**Effective hole mass and elastic constant C12, computed for crystals that contain mercury**

Values of effective hole mass and elastic constant C12 for 14 crystals that contain mercury are given below. They were computed with VASP 6.6.1 using PBE.

| crystal | structure | hole mass (mₑ) | C12 (GPa) |
|---|---|---|---|
| Hg2SnF6 | P-31m | 0.819 | 59 |
| HgWTeO6 | P-42_1m | 1.712 | 58 |
| Zn2BeHgS4 | P3m1 | 0.575 | 47 |
| Zn3HgS4 | P3m1 | 0.415 | 46 |
| MgZn2Hg3S6 | P3m1 | 0.209 | 44 |
| ZnHgS2 | P6_3mc | 0.164 | 44 |
| Be2HgS3 | P6_3mc | 0.583 | 43 |
| Mg3HgSeS3 | P3m1 | 0.337 | 43 |
| MgHgS2 | R3m | 0.290 | 42 |
| Zn2Cd2HgS5 | R3m | 0.305 | 41 |
| Be2Hg2SeS3 | P3m1 | 0.274 | 40 |
| Mg2Zn2HgTe5 | R3m | 0.187 | 26 |
| Be2HgTe2Se | I-4m2 | 0.206 | 23 |
| Ga2HgTe4 | I-4 | 0.160 | 15 |

Effective hole mass and elastic constant C12 tend to rise together across the table. Zn2Cd2HgS5 departs from the tendency relative to ZnHgS2: effective hole mass 0.305 mₑ against 0.164 mₑ, elastic constant C12 41 GPa against 44 GPa. Its elastic constant C12 is thus lower although its effective hole mass is larger. Crystals that contain tellurium (4 entries) have a mean elastic constant C12 of 30 GPa, the others one of 45 GPa.